### Distance to the site's neighbours, substitution energy and change in volume per atom for a set of titanium-doped crystals

The distance to the site's neighbours, substitution energy and change in volume per atom of 9 titanium-doped crystals are listed below. They were computed with MACE, using MACE-MPA-0.

```
crystal     crystal structure                      defect  mean distance to neighbours (Å)  substitution energy (eV)  change in volume (%)
InGaZnO4                  R3m  Ti-doped, cell of 28 atoms                            1.929                      -2.8                   0.8
Al2GaInSb4               P222  Ti-doped, cell of 32 atoms                            3.018                      -0.3                   1.2
GaAgTe2                 I-42d  Ti-doped, cell of 32 atoms                            2.669                      -0.1                   0.3
TaC                   WC type  Ti-doped, cell of 36 atoms                            2.265                       0.0                  -0.3
Ba2LaNbO6                C2/m  Ti-doped, cell of 40 atoms                            2.099                       0.1                  -1.4
HfOs2                P6_3/mmc  Ti-doped, cell of 36 atoms                            3.065                       0.5                  -0.5
Sc6TeO12                  R-3  Ti-doped, cell of 38 atoms                            2.028                       0.7                  -1.1
Zr3HfO8                  Amm2  Ti-doped, cell of 24 atoms                            1.892                       1.1                  -2.3
ZrHfO4                     Pc  Ti-doped, cell of 24 atoms                            2.132                       1.3                  -2.0
```

The change in volume per atom and the substitution energy tend to move in opposite directions. Where the change in volume per atom is larger, the substitution energy is mostly lower. Ti-doped Al2GaInSb4 and Ti-doped InGaZnO4 go against this tendency. The change in volume per atom of Ti-doped Al2GaInSb4 is larger, 1.2 % against 0.8 %. Yet its substitution energy is higher, -0.3 eV against -2.8 eV. The substitution energy is highest for Ti-doped ZrHfO4, with 1.3 eV. It is lowest for Ti-doped InGaZnO4, with -2.8 eV. The defect energies assume exchange of atoms with the pure elements. The defects are neutral.